Calculations with PBEsol in the unnamed plane-wave code gave the lattice parameter b and volume per atom of 8 crystals of space group C222_1 that contain oxygen, which are listed here.

```
crystal    b (Å)  volume per atom (Å³)
SiCO4       6.26                  10.2
GaPO4       7.03                  14.3
AlPO4       7.18                  15.2
SnSiO4      7.25                  16.3
NaLiAl2O4   7.68                  11.6
SiO2        8.84                  15.3
GeO2        9.02                  16.4
SnO2        9.82                  22.6
```

The volume per atom and the lattice parameter b generally rise together across the table. AlPO4 and NaLiAl2O4 run against this tendency: AlPO4 has the larger volume per atom (15.2 Å³ against 11.6 Å³), yet its lattice parameter b is smaller (7.18 Å against 7.68 Å). AlPO4 and SiO2 match closely in volume per atom (15.2 Å³, 15.3 Å³) but not in lattice parameter b (7.18 Å, 8.84 Å).